Data for films that contain oxygen: calculated electron affinity, surface energy and band gap

This table collects calculated electron affinity, surface energy and band gap for 9 films that contain oxygen. The method throughout is PBE, and the program is GPAW 26.7.0.

| crystal | crystal structure | film | electron affinity (eV) | surface energy (J/m²) | band gap (eV) |
|---|---|---|---|---|---|
| ZnSiO3(100) | C2/m | 11.8 Å | 4.98 | 1.6 | 1.343 |
| HfSiO4(110) | I4_1/amd | 4.7 Å | 3.88 | 1.2 | 3.940 |
| Ba2LaTaO6(010) | C2/m | 9.2 Å | 2.97 | 1.1 | 2.047 |
| CaZrO3(100) | Pnma | 5.8 Å | 2.10 | 1.1 | 3.469 |
| TiSiO4(010) | Cmmm | 15.9 Å | 6.67 | 1.0 | 0.816 |
| Sr2ZrSnO6(100) | I4/m | 5.8 Å | 2.41 | 0.9 | 2.976 |
| TiO2(101) | rutile | 5.0 Å | 4.43 | 0.8 | 2.528 |
| Ba2ZnMoO6(110) | Fm-3m | 8.7 Å | 3.83 | 0.7 | 1.568 |
| NaNO2(010) | Imm2 | 13.7 Å | 4.32 | 0.3 | 1.942 |

Of the crystals listed, ZnSiO3(100) has the highest surface energy, at 1.6 J/m², and NaNO2(010) has the lowest surface energy, at 0.3 J/m². In this table the band gap and the surface energy show no clear relation to each other. A mean surface energy of 1.3 J/m² is found for the 3 crystals that contain silicon, against 0.8 J/m² for all other crystals in the table.